### Films with (110) faces compared by mean nearest-neighbour distance, work function and surface energy

This entry covers 13 films with (110) faces. Their mean nearest-neighbour distance, work function and surface energy come from PBEsol calculations run in GPAW 26.7.0.

| crystal | crystal structure | film | mean nearest-neighbour distance (Å) | work function (eV) | surface energy (J/m²) |
|---|---|---|---|---|---|
| Nb6C5(110) | C2/m | 4.5 Å | 2.06 | 3.403 | 3.1 |
| Fe2CoNi(110) | P4/mmm | 6.1 Å | 2.39 | 4.972 | 2.3 |
| Nb3Co2Mo(110) | Fmm2 | 6.4 Å | 2.47 | 4.348 | 3.0 |
| Cu(110) | fcc | 18.9 Å | 2.50 | 4.441 | 1.9 |
| Pd(110) | fcc | 4.1 Å | 2.64 | 4.762 | 2.0 |
| Nb(110) | bcc | 4.6 Å | 2.66 | 4.528 | 2.4 |
| BaGe5(110) | Imma | 6.3 Å | 2.68 | 3.972 | 0.7 |
| GaBi(110) | zinc blende | 13.4 Å | 2.73 | 4.117 | 0.4 |
| Ta(110) | bcc | 13.9 Å | 2.79 | 4.852 | 2.6 |
| In2Au(110) | antifluorite | 4.6 Å | 2.82 | 4.318 | 0.7 |
| SrHf5(110) | P2/m | 8.3 Å | 2.95 | 3.055 | 1.2 |
| MgSc(110) | CsCl type | 10.1 Å | 3.07 | 3.778 | 1.2 |
| Sn(110) | fcc | 8.4 Å | 3.13 | 4.098 | 0.5 |

Crystals with a larger mean nearest-neighbour distance mostly have a lower surface energy. Ta(110) and Cu(110) go against this: Ta(110) has a mean nearest-neighbour distance of 2.79 Å and Cu(110) one of 2.50 Å, but the surface energy is 2.6 J/m² for Ta(110) and 1.9 J/m² for Cu(110), so that of Ta(110) is higher. The same break in the trend shows up for MgSc(110) and GaBi(110). Although MgSc(110) has the larger mean nearest-neighbour distance of the two (3.07 Å versus 2.73 Å), its surface energy (1.2 J/m²) is higher than that of GaBi(110) (0.4 J/m²). Looking at the surface energy, GaBi(110) is at the low end of the table with 0.4 J/m² and Nb6C5(110) at the high end with 3.1 J/m². For the 3 crystals that contain niobium, the mean surface energy is 2.8 J/m², while the other crystals average 1.3 J/m².